# Results: effective electron mass and lattice parameter a of crystals of space group P2/m that contain oxygen

This section reports the effective electron mass and lattice parameter a of 7 crystals of space group P2/m that contain oxygen. The values were calculated with the unnamed code, using PBEsol.

| crystal | electron mass (mₑ) | a (Å) |
|---|---|---|
| SiGeSn2O8 | 0.231 | 4.5430 |
| Si2GeSnO8 | 0.302 | 4.3880 |
| LiAl10CuO16 | 0.379 | 5.6333 |
| TaSbO5 | 0.423 | 3.8513 |
| Si3GeO8 | 0.461 | 4.2480 |
| AlGaCu2O4 | 0.566 | 5.0509 |
| ZrHf3O8 | 0.865 | 4.8358 |

When the effective electron mass is compared with the lattice parameter a across the table, no systematic trend emerges. The smallest effective electron mass was calculated for SiGeSn2O8, 0.231 mₑ, whereas ZrHf3O8 reaches the largest effective electron mass in the set, 0.865 mₑ.